All values in the table come from MACE-MPA-0 calculations in MACE, and they cover the elastic constant C11 and density of 8 crystals of the Cu3Au type that contain copper.

```
crystal  C11 (GPa)  density (g/cm³)
Cu3Pt       192.73             12.3
TaCu3       135.68             11.1
NiCu3       170.80              8.8
Cu3Pd       181.61              9.5
AlCu3       156.31              7.2
FeCu3       162.26              8.4
MnCu3       148.83              8.0
Cu3Ag       146.59              9.1
```

As far as this table goes, knowing the elastic constant C11 tells you little about the density. The highest density belongs to Cu3Pt (12.3 g/cm³), while AlCu3 has the lowest (7.2 g/cm³).